Computed band gaps for a set of crystals of three elements

Calculated values (PBEsol, GPAW 26.7.0) of the band gaps for 6 crystals of three elements follow. All calculations use structures relaxed earlier with PBE. The formula alone determines the mean atomic mass given in the table. With PBEsol, calculated band gaps tend to fall below measured values.

```
crystal    structure  mean atomic mass (u)  band gap (eV)
AlH3O3    P2_12_12_1                 11.14            5.6
LiZnF3          Cmcm                 25.86            4.2
NaBiS2          R-3m                 74.02            1.3
SiSnC2           R3m                 42.70            0.9
YSc4N5          I4/m                 33.88            0.0
Co9Rh2Ir       P-62m                 77.37            0.0
```

On the whole, as band gap rises, mean atomic mass falls, with some departures. The tendency fails for NaBiS2 and YSc4N5. Although NaBiS2 has the larger band gap (1.3 eV against 0.0 eV), its mean atomic mass is higher (74.02 u against 33.88 u).